# Density of states near the Fermi level and work function across films that contain platinum

Below are 9 films that contain platinum. For each one, the table gives density of states near the Fermi level and work function. The values come from PBEsol calculations in GPAW. Before these calculations, the structures had been relaxed with r2SCAN.

```
crystal          crystal structure    film  DOS within 0.2 eV of the Fermi level (states/eV per atom)  work function (eV)
CaGaPt(010)                   Pnma   8.8 Å                                                      0.562                 3.6
Sc4GaPt3(11-20)               R-3m  11.6 Å                                                      0.627                 3.8
PtSn4(001)                    Ccce   6.4 Å                                                      0.509                 4.2
PdPtSiGe(010)               Pmc2_1  18.3 Å                                                      0.347                 4.3
Al2Pt(110)            antifluorite   8.3 Å                                                      0.428                 4.5
PtGe(001)                     Pnma   9.1 Å                                                      0.430                 4.7
Pt2SiGe(100)                Pmn2_1   5.4 Å                                                      0.471                 4.9
PdPtSi2(010)                Pmc2_1   6.0 Å                                                      0.454                 5.0
Au8Pt(001)                  I4/mmm   4.1 Å                                                      0.336                 5.3
```

The density of states near the Fermi level ranges from 0.336 states/eV per atom for Au8Pt(001) to 0.627 states/eV per atom for Sc4GaPt3(11-20). There is a tendency here. A larger work function mostly means a lower density of states near the Fermi level. The tendency does not hold for Pt2SiGe(100) and PdPtSiGe(010). The work function is 4.9 eV for Pt2SiGe(100) and 4.3 eV for PdPtSiGe(010). The density of states near the Fermi level is 0.471 states/eV per atom for Pt2SiGe(100) and 0.347 states/eV per atom for PdPtSiGe(010), so higher for Pt2SiGe(100). Compare also PdPtSi2(010) with Al2Pt(110). The work function is larger for PdPtSi2(010) (5.0 eV) than for Al2Pt(110) (4.5 eV). The density of states near the Fermi level of PdPtSi2(010) (0.454 states/eV per atom) is nevertheless higher than that of Al2Pt(110) (0.428 states/eV per atom).